### Calculated elastic constant C12, elastic constant C33 and maximum zone-centre phonon frequency without LO shift of crystals that contain indium

For 11 crystals that contain indium, the elastic constant C12, elastic constant C33 and maximum zone-centre phonon frequency without LO shift were calculated with PBEsol, using the unnamed code, and the results are collected in the following table.

| crystal | structure | C12 (GPa) | C33 (GPa) | max. phonon at Γ, no LO shift (cm⁻¹) |
|---|---|---|---|---|
| Th2InH4 | I4/mcm | 64 | 215.6 | 1281.16 |
| AlGaInN3 | P3m1 | 105 | 364.0 | 755.11 |
| ScInO3 | R-3c | 186 | 184.3 | 641.72 |
| ZnIn2SnO6 | R3 | 147 | 206.6 | 609.19 |
| Li2ScInO4 | I-4m2 | 141 | 86.2 | 574.59 |
| Y3InN4 | I4/mmm | 89 | 297.3 | 464.00 |
| In2SbP | R3m | 36 | 98.7 | 293.49 |
| GaInTe2 | I4/mcm | 13 | 71.1 | 218.17 |
| In6Ni | P4/mmm | 46 | 70.2 | 173.18 |
| SrIn2Ag | P4/mmm | 33 | 85.1 | 136.22 |
| GaInSb2 | R-3m | 41 | 69.0 | 120.75 |

A tendency can be seen in the table: where the maximum zone-centre phonon frequency without LO shift is higher, the elastic constant C33 is usually higher too. An exception to this is found in ScInO3 and Y3InN4. The maximum zone-centre phonon frequency without LO shift of ScInO3 is higher (641.72 cm⁻¹ against 464.00 cm⁻¹), yet its elastic constant C33 is lower, at 184.3 GPa compared with 297.3 GPa. The elastic constant C33 ranges from 69.0 GPa for GaInSb2 to 364.0 GPa for AlGaInN3.